## Results for germanium vacancies: maximum shift of a host atom and outward shift of the neighbours

Using GPAW at the r2SCAN level, we obtain the maximum shift of a host atom and outward shift of the neighbours of 18 germanium vacancies, listed in the table.

| crystal | crystal structure | defect | max. shift of a host atom (Å) | mean outward shift of neighbours (Å) |
|---|---|---|---|---|
| Si7Ge | I-42m | Ge vacancy, cell of 31 atoms | 0.1 | -0.03 |
| GeSnSeS | R3m | Ge vacancy, cell of 27 atoms | 0.1 | 0.11 |
| GeTe | R3m | Ge vacancy, cell of 31 atoms | 0.1 | 0.02 |
| Si3Ge | P3m1 | Ge vacancy, cell of 35 atoms | 0.2 | -0.16 |
| SiGe5N8 | Pm | Ge vacancy (site 1 of 5), cell of 27 atoms | 0.3 | 0.00 |
| MgGeCS | Pmm2 | Ge vacancy, cell of 31 atoms | 0.3 | 0.32 |
| Si3Ge5 | P3m1 | Ge vacancy (site 5 of 5), cell of 31 atoms | 0.3 | -0.08 |
| Ge | P6_3/mmc | Ge vacancy (site 2 of 2), cell of 31 atoms | 0.3 | -0.15 |
| Si2GeO6 | C2 | Ge vacancy, cell of 35 atoms | 0.4 | -0.03 |
| SiGe7 | R3m | Ge vacancy (site 3 of 7), cell of 31 atoms | 0.4 | -0.16 |
| SiGe2 | P3m1 | Ge vacancy (site 8 of 8), cell of 35 atoms | 0.4 | -0.35 |
| SiGeSn | P3m1 | Ge vacancy (next to 4 Sn), cell of 23 atoms | 0.4 | -0.25 |
| SiGe | I-4m2 | Ge vacancy (next to 2 Ge and 2 Si), cell of 29 atoms | 0.5 | -0.32 |
| Si5Ge3 | Cmm2 | Ge vacancy (next to 1 Ge and 3 Si), cell of 31 atoms | 0.5 | -0.29 |
| Ge3C | R3m | Ge vacancy (next to 1 C), cell of 27 atoms | 0.5 | 0.09 |
| GeAsSe | – | Ge vacancy (site 1 of 2), sheet, cell of 23 atoms | 0.9 | -0.55 |
| Si4Ge5Sn2C | Cm | Ge vacancy (site 2 of 5), cell of 23 atoms | 1.8 | -0.46 |
| SiGe3 | P3m1 | Ge vacancy (site 5 of 6), cell of 31 atoms | 2.3 | -0.61 |

The outward shift of the neighbours is largest for the Ge vacancy in MgGeCS, at 0.32 Å, and smallest for the Ge vacancy in SiGe3, at -0.61 Å. The table shows a tendency for the maximum shift of a host atom to decrease as the outward shift of the neighbours increases. A comparison of the Ge vacancy in Ge3C and the Ge vacancy in Si3Ge runs against this tendency. The Ge vacancy in Ge3C has the larger outward shift of the neighbours of the two (0.09 Å against -0.16 Å), while its maximum shift of a host atom (0.5 Å) is larger than that of the Ge vacancy in Si3Ge (0.2 Å). A further exception appears for the Ge vacancy in MgGeCS and the Ge vacancy in Si7Ge. Although the Ge vacancy in MgGeCS has the larger outward shift of the neighbours, with 0.32 Å against -0.03 Å for the Ge vacancy in Si7Ge, the calculation gives the Ge vacancy in MgGeCS a maximum shift of a host atom of 0.3 Å, which is larger than the 0.1 Å of the Ge vacancy in Si7Ge.